**Minimum direct gap and electron affinity across films that contain germanium**

Here are 8 films that contain germanium, each with its minimum direct gap and electron affinity. The numbers come from calculations with RPBE, run in SIESTA. A separate method, PBE, was used to relax the structures first.

```
crystal          crystal structure             film  minimum direct gap (eV)  electron affinity (eV)
Ge2N2O(010)                 Cmc2_1           11.7 Å                      1.7                     4.7
SiGeN2O(010)                    Cm            9.0 Å                      1.9                     4.4
Ge5C(100)                     Imm2            3.8 Å                      0.9                     3.8
GeSn(110)              zinc blende  8.8 Å, H-capped                      0.7                     3.7
GeSnN2(010)                   Ima2            3.9 Å                      1.2                     3.7
LiGeBO4(100)                   I-4            6.8 Å                      3.5                     3.5
Si3Ge2Sn(11-20)               P3m1  8.1 Å, H-capped                      1.3                     3.2
SiGe(11-20)                   P3m1  6.0 Å, H-capped                      1.7                     3.0
```

At the top of the electron affinity scale sits Ge2N2O(010), with 4.7 eV. At the bottom sits SiGe(11-20), with 3.0 eV. In this table, the electron affinity and the minimum direct gap show no clear relation.